### How films with (100) faces that contain selenium compare in electron affinity and ionisation energy

For 11 films with (100) faces that contain selenium, the electron affinity and ionisation energy were calculated with PBE in GPAW 26.7.0, and the table gathers the results. All geometries had first been relaxed with PBEsol, a different method from the one used here.

| crystal | crystal structure | film | electron affinity (eV) | ionisation energy (eV) |
|---|---|---|---|---|
| ZrSe2(100) | Pca2_1 | 6.7 Å | 3.3 | 4.11 |
| Pb2SeS(100) | P4/nmm | 8.6 Å | 3.5 | 4.52 |
| Pb5TeSe4(100) | C2/m | 12.6 Å | 3.7 | 4.36 |
| SnPb3Te2Se2(100) | C2/m | 7.2 Å | 3.9 | 3.96 |
| MgCdSe2(100) | Pmn2_1 | 8.5 Å | 3.9 | 6.01 |
| Te8Se(100) | C2 | 7.4 Å | 4.0 | 4.81 |
| OsSbSe(100) | P2_1/c | 11.7 Å | 4.5 | 4.68 |
| Hg3SeS2(100) | I-4m2 | 8.4 Å | 4.7 | 5.39 |
| Hf2SeO3(100) | – | 10 Å, Se at the surface | 4.8 | 5.57 |
| InAgSe2(100) | P4/nmm | 7.8 Å | 4.8 | 4.90 |
| TeSe(100) | C2 | 5.6 Å | 5.4 | 5.40 |

The highest ionisation energy in the table belongs to MgCdSe2(100), at 6.01 eV, and the lowest ionisation energy to SnPb3Te2Se2(100), at 3.96 eV. Where the electron affinity is larger, the ionisation energy is usually higher too. One pair that goes against it is InAgSe2(100) and MgCdSe2(100). Although InAgSe2(100) has the larger electron affinity, 4.8 eV compared with 3.9 eV, its ionisation energy of 4.90 eV is lower than the 6.01 eV of MgCdSe2(100). The same holds for SnPb3Te2Se2(100) compared with Pb2SeS(100). Although SnPb3Te2Se2(100) has a larger electron affinity (3.9 eV versus 3.5 eV), its ionisation energy of 3.96 eV is lower than the value of 4.52 eV for Pb2SeS(100). Splitting the table helps: the 3 entries that contain lead average 4.28 eV in ionisation energy, the remaining ones 5.11 eV.